## Values of gap between filled and empty levels and maximum atomic spin moment in a set of point defects in crystals that contain hafnium

We calculated the gap between filled and empty levels and maximum atomic spin moment of 6 point defects in crystals that contain hafnium with WC, using GPAW, and list them in the following table. All calculations used structures relaxed beforehand with PBE.

| crystal | crystal structure | defect | gap between filled and empty levels (eV) | max. spin moment of an atom (μB) |
|---|---|---|---|---|
| Zr3HfO8 | Pmm2 | Cu interstitial, cell of 25 atoms | 0.148 | 0.1 |
| HfSnPb2O6 | Amm2 | 16.7% N | 0.000 | 0.3 |
| ZrHf2MoO8 | Amm2 | O vacancy (site 4 of 6), cell of 23 atoms | 0.053 | 2.4 |
| HfSi2SnO8 | I-4m2 | 25% B | 0.217 | 0.1 |
| Hf3Si3N8 | R3 | N vacancy (next to 2 Si), cell of 27 atoms | 0.241 | 0.1 |
| ZrHfO4 | P-4m2 | Zr vacancy, cell of 23 atoms | 0.099 | 0.4 |

Crystals with a larger gap between filled and empty levels tend to have a smaller maximum atomic spin moment. Compared with HfSnPb2O6 with 16.7% N, the O vacancy in ZrHf2MoO8 has a larger gap between filled and empty levels (0.053 eV versus 0.000 eV) and yet a larger maximum atomic spin moment (2.4 μB versus 0.3 μB). Values of gap between filled and empty levels range from 0.000 eV for HfSnPb2O6 with 16.7% N to 0.241 eV for the N vacancy in Hf3Si3N8.